Using PBE in ABINIT 10.8.3, we calculated the minimum direct gaps of 6 crystals of space group R3m, and the results are collected in the table below. Before any of these values were calculated, the structures were relaxed using LDA. Mean atomic masses come straight from the formulae rather than from the calculations.

```
crystal	minimum direct gap (eV)	mean atomic mass (u)
Al2Ga2InN5	2.538	37.83
ZnAlInO4	2.056	38.74
ScZnInO4	2.049	41.31
MgZnO2	1.632	30.42
InGaZnO4	1.432	44.85
GaAlAs2	0.996	61.64
```

A higher mean atomic mass tends to go with a smaller minimum direct gap in this table. The comparison of ZnAlInO4 with MgZnO2 goes against the trend. With 38.74 u to 30.42 u, ZnAlInO4 has the higher mean atomic mass, but with 2.056 eV to 1.632 eV, its minimum direct gap is the larger of the two. The minimum direct gap spans the range from 0.996 eV for GaAlAs2 to 2.538 eV for Al2Ga2InN5.